### Calculated effective electron masses of crystals of space group P-3m1

The following table gives calculated values of effective electron masses for 12 crystals of space group P-3m1. The calculations were carried out in CP2K at the PBE level. As a preliminary step, the crystal structures had been relaxed with PBEsol, and these structures were then used unchanged. The mean atomic mass in the table is not a result of the calculations but follows directly from the chemical formula.

```json
[
  {"crystal": "YScO3", "mean atomic mass (u)": 36, "electron mass (mₑ)": 1.044},
  {"crystal": "La2O3", "mean atomic mass (u)": 65, "electron mass (mₑ)": 0.938},
  {"crystal": "Sc2O3", "mean atomic mass (u)": 28, "electron mass (mₑ)": 0.921},
  {"crystal": "Y2O3", "mean atomic mass (u)": 45, "electron mass (mₑ)": 0.767},
  {"crystal": "W2TeO9", "mean atomic mass (u)": 53, "electron mass (mₑ)": 0.598},
  {"crystal": "NaLiS2", "mean atomic mass (u)": 24, "electron mass (mₑ)": 0.511},
  {"crystal": "Sr3ZrHf2O9", "mean atomic mass (u)": 57, "electron mass (mₑ)": 0.478},
  {"crystal": "Li2AuCl3", "mean atomic mass (u)": 53, "electron mass (mₑ)": 0.477},
  {"crystal": "GaInCu2O4", "mean atomic mass (u)": 47, "electron mass (mₑ)": 0.457},
  {"crystal": "In2AuCl3", "mean atomic mass (u)": 89, "electron mass (mₑ)": 0.308},
  {"crystal": "YGa2InO6", "mean atomic mass (u)": 44, "electron mass (mₑ)": 0.297},
  {"crystal": "AlIn2N3", "mean atomic mass (u)": 50, "electron mass (mₑ)": 0.135}
]
```

Comparing the effective electron mass with the mean atomic mass, we find no consistent pattern in these data. The series Sc2O3 0.921 mₑ, Y2O3 0.767 mₑ, La2O3 0.938 mₑ differs only in one element, which moves down a group of the periodic table, but the effective electron mass follows no steady trend along it.